Computed substitution energy, distance to the site's neighbours and maximum gap near the Fermi level of point defects in crystals that contain tungsten

This table collects calculated substitution energy, distance to the site's neighbours and maximum gap near the Fermi level for 15 point defects in crystals that contain tungsten. The method throughout is r2SCAN+rVV10, and the program is the unnamed code.

```json
[
  {"crystal": "W2TeSe3", "crystal structure": "Imm2", "defect": "Ta-doped, cell of 24 atoms", "substitution energy (eV)": -1.03, "mean distance to neighbours (Å)": 2.57, "max. gap near the Fermi level (eV)": 0.903},
  {"crystal": "WMoO6", "crystal structure": "Pm", "defect": "F-doped, +3% biaxial strain in the (001) plane, cell of 32 atoms", "substitution energy (eV)": -0.90, "mean distance to neighbours (Å)": 2.06, "max. gap near the Fermi level (eV)": 1.801},
  {"crystal": "WMoTe4", "crystal structure": "P-6m2", "defect": "Se-doped, cell of 24 atoms", "substitution energy (eV)": -0.68, "mean distance to neighbours (Å)": 2.55, "max. gap near the Fermi level (eV)": 0.908},
  {"crystal": "WMo2Te4Se2", "crystal structure": "P-6m2", "defect": "V-doped, cell of 36 atoms", "substitution energy (eV)": -0.65, "mean distance to neighbours (Å)": 2.52, "max. gap near the Fermi level (eV)": 0.430},
  {"crystal": "WMo3Te7Se", "crystal structure": "P3m1", "defect": "Cl-doped, cell of 48 atoms", "substitution energy (eV)": -0.22, "mean distance to neighbours (Å)": 2.50, "max. gap near the Fermi level (eV)": 0.206},
  {"crystal": "W2Mo2Te5Se2S", "crystal structure": "Cm", "defect": "As-doped, cell of 24 atoms", "substitution energy (eV)": 0.62, "mean distance to neighbours (Å)": 2.53, "max. gap near the Fermi level (eV)": 0.518},
  {"crystal": "WSe2", "crystal structure": "P6_3/mmc", "defect": "Cr-doped, cell of 24 atoms", "substitution energy (eV)": 0.69, "mean distance to neighbours (Å)": 2.46, "max. gap near the Fermi level (eV)": 0.802},
  {"crystal": "W4SeS7", "crystal structure": "P3m1", "defect": "P-doped, cell of 48 atoms", "substitution energy (eV)": 1.34, "mean distance to neighbours (Å)": 2.41, "max. gap near the Fermi level (eV)": 0.721},
  {"crystal": "W2SeS3", "crystal structure": "P-3m1", "defect": "Br-doped, cell of 36 atoms", "substitution energy (eV)": 1.45, "mean distance to neighbours (Å)": 2.65, "max. gap near the Fermi level (eV)": 0.336},
  {"crystal": "WTe2", "crystal structure": "P6_3/mmc", "defect": "Ge-doped, cell of 24 atoms", "substitution energy (eV)": 1.79, "mean distance to neighbours (Å)": 2.49, "max. gap near the Fermi level (eV)": 0.522},
  {"crystal": "WMoS4", "crystal structure": "P-3m1", "defect": "P-doped, cell of 48 atoms", "substitution energy (eV)": 1.95, "mean distance to neighbours (Å)": 2.41, "max. gap near the Fermi level (eV)": 0.364},
  {"crystal": "WMoTeSe3", "crystal structure": "Cm", "defect": "Sb-doped, cell of 24 atoms", "substitution energy (eV)": 2.08, "mean distance to neighbours (Å)": 2.75, "max. gap near the Fermi level (eV)": 0.923},
  {"crystal": "WO3", "crystal structure": "P4/nmm", "defect": "Y-doped, cell of 32 atoms", "substitution energy (eV)": 3.74, "mean distance to neighbours (Å)": 2.15, "max. gap near the Fermi level (eV)": 1.461},
  {"crystal": "Ba2CaWO6", "crystal structure": "I4/m", "defect": "K-doped, cell of 30 atoms", "substitution energy (eV)": 4.82, "mean distance to neighbours (Å)": 3.01, "max. gap near the Fermi level (eV)": 3.285},
  {"crystal": "WS2", "crystal structure": "P6_3/mmc", "defect": "Te-doped, cell of 24 atoms", "substitution energy (eV)": 6.46, "mean distance to neighbours (Å)": 2.55, "max. gap near the Fermi level (eV)": 0.285}
]
```

No clear connection between the distance to the site's neighbours and the substitution energy can be seen in these data. A similar distance to the site's neighbours does not guarantee a similar substitution energy. For V-doped WMo2Te4Se2 and Te-doped WS2 the distance to the site's neighbours is 2.52 Å and 2.55 Å, while the substitution energy is -0.65 eV and 6.46 eV. Averaged over the 7 crystals that contain tellurium, the substitution energy is 0.27 eV, compared with 2.44 eV for the rest. Among these crystals the substitution energy is highest for Te-doped WS2 and lowest for Ta-doped W2TeSe3, with values of 6.46 eV and -1.03 eV.